Calculated maximum gap near the Fermi level, change in volume per atom and distance to the site's neighbours for carbon-doped crystals

Using the unnamed code at the PBE level, we computed the maximum gap near the Fermi level, change in volume per atom and distance to the site's neighbours of 10 carbon-doped crystals. The table collects these results.

| crystal | crystal structure | defect | max. gap near the Fermi level (eV) | change in volume (%) | mean distance to neighbours (Å) |
|---|---|---|---|---|---|
| Si2GeN4 | Imma | C-doped, cell of 28 atoms | 1.302 | 1.1 | 1.950 |
| Sc3GaN4 | R-3m | C-doped, cell of 32 atoms | 0.419 | 0.8 | 2.206 |
| ScN | P6_3/mmc | C-doped, cell of 32 atoms | 0.311 | 0.8 | 2.219 |
| GaN | zinc blende | C-doped, cell of 32 atoms | 1.452 | 0.7 | 1.970 |
| AlGa2In3P6 | Cm | C-doped, cell of 36 atoms | 0.926 | -2.6 | 2.173 |
| Al2Ga3InN6 | Cm | C-doped, cell of 36 atoms | 1.265 | 0.9 | 1.981 |
| Al2Ga4As3P3 | Cm | C-doped, cell of 36 atoms | 0.885 | -2.8 | 2.047 |
| GaP | wurtzite | C-doped, cell of 36 atoms | 1.264 | -2.8 | 2.044 |
| Ga2AsP | C2 | C-doped, cell of 36 atoms | 0.740 | -2.8 | 2.054 |
| AlGa2AsP2 | P3m1 | C-doped, cell of 24 atoms | 1.097 | -5.2 | 2.036 |

- Compare the maximum gap near the Fermi level with the distance to the site's neighbours: where the first is larger, the second is usually smaller.
- C-doped GaN and C-doped Si2GeN4 go against this. The maximum gap near the Fermi level is larger for C-doped GaN (1.452 eV) than for C-doped Si2GeN4 (1.302 eV), whereas the distance to the site's neighbours of C-doped GaN, 1.970 Å, is larger than that of C-doped Si2GeN4, 1.950 Å.
- No crystal in the table exceeds C-doped GaN in maximum gap near the Fermi level (1.452 eV), and none falls below C-doped ScN (0.311 eV).